Listed here are the work function and density of states near the Fermi level of 14 films with (11-20) faces that contain carbon, as obtained from PBE calculations run in GPAW 26.7.0. Before these calculations, all structures were relaxed with PBEsol.

\begin{tabular}{lrrrr}
\hline
crystal & crystal structure & film & work function (eV) & DOS within 0.2 eV of the Fermi level (states/eV per atom) \\
\hline
Si3Ge3C2(11-20) & P3m1 & 5.0 Å & 4.69 & 0.41 \\
NbGaC2(11-20) & P-3m1 & 7.0 Å & 4.30 & 0.25 \\
TaWC(11-20) & P3m1 & 4.6 Å & 3.80 & 0.82 \\
NbSiC2(11-20) & R3m & 4.8 Å & 4.25 & 0.26 \\
V2CO(11-20) & R-3m & 5.9 Å & 3.86 & 0.69 \\
TiTaC(11-20) & P3m1 & 10.7 Å & 3.41 & 0.81 \\
Ti2C(11-20) & R-3m & 7.6 Å & 3.09 & 1.03 \\
Si3C(11-20) & R3m & 5.1 Å & 5.03 & 0.35 \\
Si3Ge2C(11-20) & P3m1 & 7.3 Å & 4.57 & 0.22 \\
TaNbC(11-20) & – & 9 Å, Ta at the surface & 3.52 & 0.59 \\
VC(11-20) & WC type & 9.8 Å & 3.83 & 0.70 \\
WSiC2(11-20) & P3m1 & 4.6 Å & 4.43 & 0.42 \\
TaMoC2(11-20) & P-6m2 & 8.9 Å & 4.08 & 0.55 \\
ScTaC2(11-20) & R-3m & 9.5 Å & 3.62 & 0.28 \\
\hline
\end{tabular}

No crystal in the table exceeds the work function of Si3C(11-20), which is 5.03 eV, and none falls below that of Ti2C(11-20), which is 3.09 eV. If one sorts the crystals by density of states near the Fermi level, the work function mostly moves the other way: a higher density of states near the Fermi level tends to come with a smaller work function. The tendency does not hold for TaMoC2(11-20) and ScTaC2(11-20). With 0.55 states/eV per atom against 0.28 states/eV per atom, TaMoC2(11-20) has the higher density of states near the Fermi level, but with 4.08 eV against 3.62 eV, its work function is larger.